Each row is one of 7 crystals that contain iron, with its calculated maximum atomic spin moment, degree of spin polarisation near the Fermi level and density of states near the Fermi level. The method was PBE, and the program was GPAW 26.7.0. The geometries come from an earlier relaxation with PBEsol.

| crystal | max. spin moment of an atom (μB) | degree of spin polarisation (%) | DOS within 0.2 eV of the Fermi level (states/eV per atom) |
|---|---|---|---|
| FeCoAuPd (Pmmm) | 2.966 | 64 | 0.823 |
| FeCo (P2_1/m) | 2.546 | 63 | 0.870 |
| FeNi2Pt (Pmma) | 2.943 | 56 | 0.763 |
| Fe2NiSi (F-43m) | 2.467 | 49 | 0.955 |
| FeCo3Cu3W (P-4m2) | 2.753 | 35 | 0.958 |
| MnFeCoNi (Pmm2) | 2.125 | 35 | 1.149 |
| Fe2CoPt5 (P4/mmm) | 3.061 | 22 | 0.759 |

The density of states near the Fermi level of MnFeCoNi is the highest here, at 1.149 states/eV per atom. That of Fe2CoPt5 is the lowest, at 0.759 states/eV per atom. Crystals with a higher density of states near the Fermi level tend to have a smaller maximum atomic spin moment. FeCoAuPd breaks the tendency. With 0.823 states/eV per atom, its density of states near the Fermi level is higher than the 0.763 states/eV per atom of FeNi2Pt. Its maximum atomic spin moment of 2.966 μB is larger than the 2.943 μB of FeNi2Pt.